Films that contain arsenic: minimum direct gap, electron affinity and ionisation energy

Each row is one of 11 films that contain arsenic. The columns give the minimum direct gap, electron affinity and ionisation energy. These are calculated values, obtained with HSE06 in VASP 6.6.1. Before these calculations, all structures had been relaxed with PBEsol.

```json
[
  {"crystal": "BiAsO4(001)", "crystal structure": "I4_1/a", "film": "8.7 Å", "minimum direct gap (eV)": 4.2, "electron affinity (eV)": 4.1, "ionisation energy (eV)": 8.2},
  {"crystal": "AlAs(110)", "crystal structure": "zinc blende", "film": "4.0 Å", "minimum direct gap (eV)": 2.9, "electron affinity (eV)": 3.5, "ionisation energy (eV)": 6.1},
  {"crystal": "Al2AsP(11-20)", "crystal structure": "P3m1", "film": "11.8 Å", "minimum direct gap (eV)": 2.3, "electron affinity (eV)": 3.7, "ionisation energy (eV)": 6.0},
  {"crystal": "Al4AsP3(010)", "crystal structure": "Cm", "film": "7.8 Å", "minimum direct gap (eV)": 2.3, "electron affinity (eV)": 4.1, "ionisation energy (eV)": 6.1},
  {"crystal": "AlInAs2(11-20)", "crystal structure": "R3m", "film": "8.3 Å", "minimum direct gap (eV)": 2.0, "electron affinity (eV)": 3.8, "ionisation energy (eV)": 5.6},
  {"crystal": "AlIn2As3(100)", "crystal structure": "Imm2", "film": "8.4 Å", "minimum direct gap (eV)": 1.9, "electron affinity (eV)": 3.6, "ionisation energy (eV)": 5.5},
  {"crystal": "Al5SbAs4(11-20)", "crystal structure": "R3m", "film": "8.2 Å", "minimum direct gap (eV)": 1.9, "electron affinity (eV)": 4.1, "ionisation energy (eV)": 5.6},
  {"crystal": "Mg2AsCl(11-20)", "crystal structure": "R3m", "film": "8.7 Å", "minimum direct gap (eV)": 1.7, "electron affinity (eV)": 4.1, "ionisation energy (eV)": 5.7},
  {"crystal": "In3SbAs2(11-20)", "crystal structure": "P3m1", "film": "6.6 Å", "minimum direct gap (eV)": 1.1, "electron affinity (eV)": 4.3, "ionisation energy (eV)": 5.2},
  {"crystal": "Ga3Sb2As(100)", "crystal structure": "I-4m2", "film": "8.4 Å", "minimum direct gap (eV)": 1.1, "electron affinity (eV)": 3.8, "ionisation energy (eV)": 4.9},
  {"crystal": "Al3As2P(100)", "crystal structure": "I-4m2", "film": "6.0 Å", "minimum direct gap (eV)": 1.1, "electron affinity (eV)": 5.0, "ionisation energy (eV)": 5.9}
]
```

The table shows a trend. Where the minimum direct gap is larger, the ionisation energy is mostly higher. The trend does not hold for AlIn2As3(100) and Al3As2P(100). Minimum direct gap: 1.9 eV for AlIn2As3(100), 1.1 eV for Al3As2P(100). Ionisation energy: 5.5 eV for AlIn2As3(100), 5.9 eV for Al3As2P(100). So AlIn2As3(100) has the larger minimum direct gap, but its ionisation energy is lower. For the 3 crystals that contain antimony, the minimum direct gap averages 1.4 eV. For the remaining crystals it averages 2.3 eV.